**Films with (010) faces: work function, surface energy and mean nearest-neighbour distance**

All values in the following table come from PBEsol calculations in Quantum ESPRESSO and give the work function, surface energy and mean nearest-neighbour distance of 12 films with (010) faces.

```
crystal         crystal structure    film  work function (eV)  surface energy (J/m²)  mean nearest-neighbour distance (Å)
TiIrO4(010)                P2_1/c   6.9 Å               6.554                   1.59                                 1.87
LiTaO3(010)                  Cmcm   3.8 Å               5.553                   3.23                                 1.88
CoNiPt(010)                  Imm2   5.4 Å               5.022                   2.64                                 2.48
NiCu2Pt(010)                 C2/m   7.9 Å               4.848                   2.34                                 2.47
NiPtGe2(010)               Pmc2_1  11.9 Å               4.792                   1.91                                 2.39
NiCu5(010)                   Cmmm  10.6 Å               4.748                   1.84                                 2.47
Cu5Pt(010)                   Cmmm  16.1 Å               4.705                   1.91                                 2.53
Ti2NbW3C6(010)               C2/m  13.8 Å               4.395                   3.22                                 2.12
Ta3CN2(010)                  Amm2   4.6 Å               4.361                   3.56                                 2.01
Ti2SO(010)                   Imm2   9.2 Å               3.662                   1.85                                 2.12
HfTiN2(010)                  C2/m   4.6 Å               3.422                   3.09                                 2.11
HfTi2CN2(010)                Imm2   6.5 Å               3.088                   1.67                                 2.10
```

Knowing the surface energy of a crystal here does not tell you much about its mean nearest-neighbour distance, since the two are not related in any obvious way. Looking at the mean nearest-neighbour distance, the values span from 1.87 Å for TiIrO4(010) to 2.53 Å for Cu5Pt(010).